We look at 17 crystals that contain chromium. The table gives their maximum atomic spin moment and volume per atom. The values were calculated in the unnamed code with r2SCAN+rVV10. The mean atomic mass does not come from the calculations. It is found from the formula alone.

| crystal | max. spin moment of an atom (μB) | mean atomic mass (u) | volume per atom (Å³) |
|---|---|---|---|
| CrN (I4/mmm) | 2.29 | 33.00 | 8.89 |
| CrAlCl2O2 (Pmm2) | 2.40 | 30.31 | 15.26 |
| TiTa2CrO8 (Imm2) | 2.47 | 49.15 | 11.00 |
| V2CrRh5 (Amm2) | 2.75 | 83.55 | 13.31 |
| CrAlCdS4 (Imma) | 2.77 | 45.66 | 19.25 |
| Cr2SiGeS6 (R3) | 2.80 | 39.71 | 19.19 |
| VCrP2Se8 (C2) | 2.88 | 66.39 | 23.74 |
| CrTe2 (P-3m1) | 2.96 | 102.40 | 26.00 |
| Cr2SiGeSe6 (R3) | 2.96 | 67.85 | 22.29 |
| CrH2O2 (Cmc2_1) | 3.03 | 17.20 | 8.93 |
| VCrTe4 (P-3m1) | 3.05 | 102.22 | 25.85 |
| CrF2 (P2_1/c) | 3.09 | 30.00 | 12.79 |
| CrAgTe2 (R3m) | 3.18 | 103.77 | 25.84 |
| Cr2SiGeTe6 (R3) | 3.20 | 97.03 | 28.14 |
| MnCrAl2Cl4O4 (Fmm2) | 3.30 | 30.56 | 15.33 |
| CrBr2 (C2/m) | 3.55 | 70.60 | 26.66 |
| MnCr2S4 (spinel) | 4.13 | 41.02 | 18.36 |

Cr2SiGeTe6 has the largest volume per atom in the table, 28.14 Å³. The smallest volume per atom belongs to CrN, with 8.89 Å³. There is a trend. A larger volume per atom tends to go with a higher mean atomic mass. Compare CrAlCdS4 and V2CrRh5. The volume per atom is larger for CrAlCdS4, 19.25 Å³ against 13.31 Å³. Still, the mean atomic mass of CrAlCdS4 is lower, 45.66 u against 83.55 u. Compare MnCrAl2Cl4O4 and TiTa2CrO8 as well. The volume per atom is 15.33 Å³ for MnCrAl2Cl4O4 and 11.00 Å³ for TiTa2CrO8. The larger volume per atom thus belongs to MnCrAl2Cl4O4. Even so, the mean atomic mass of MnCrAl2Cl4O4 (30.56 u) is lower than that of TiTa2CrO8 (49.15 u).